Longitudinal speed of sound, elastic constant C12 and Debye temperature of crystals of space group R3m

The table below lists the longitudinal speed of sound, elastic constant C12 and Debye temperature of 8 crystals of space group R3m, calculated with MACE-MPA-0 in MACE.

```
crystal     longitudinal speed of sound (km/s)  C12 (GPa)  elastic Debye temperature (K)
AlInO3                                   7.186     142.79                         573.07
ScTaPd2Sn2                               4.379      93.76                         254.67
ZrHfPb2O6                                4.841      96.81                         347.36
LaYCO                                    5.991      85.21                         429.48
GaBiSbAs                                 2.724      32.32                         149.69
HfTiC                                    5.031     100.11                         359.52
Zn2Cd2HgS5                               4.010      38.37                         225.52
Ti2NiPtGe2                               5.224     111.66                         342.43
```

Crystals with a higher elastic constant C12 mostly had a higher longitudinal speed of sound as well, though not in every case. The trend did not hold for ZrHfPb2O6 and LaYCO: ZrHfPb2O6 had the higher elastic constant C12 (96.81 GPa, against 85.21 GPa for LaYCO), but its longitudinal speed of sound, 4.841 km/s, was lower than that of LaYCO, 5.991 km/s. Averaged over the 3 crystals that contain oxygen, the elastic constant C12 was 108.27 GPa. For the remaining crystals the mean was 75.24 GPa.